This table records the band gaps calculated for 9 crystals of three elements. ABINIT was used with PBE+D2 throughout. Structural relaxation had been done beforehand with PBE+D3(BJ). The mean atomic mass in the table was not a result of the calculations but followed from the formula.

```
crystal    structure  mean atomic mass (u)  band gap (eV)
Zr2Br5Cl3         P1                  68.8            2.8
Ga3Se2S           Cm                  66.5            1.0
In3Se2S           Cm                  89.1            0.4
Ge4SeS7         P3m1                  49.5            0.0
Al3Se2S           Cm                  45.2            1.2
Be3CS           P3m1                  14.2            1.5
Mo2SeS3         P3m1                  61.2            0.7
ZrIN            R-3m                  77.4            0.7
ZrSnS4          P2/m                  56.4            0.0
```

The series Al3Se2S 1.2 eV, Ga3Se2S 1.0 eV, In3Se2S 0.4 eV differed in one element only, taken from successive rows of one group. Each step down gave a lower band gap. In this set of crystals, the band gap gave no clear indication of the mean atomic mass. With PBE+D2, calculated band gaps usually come out smaller than measured values.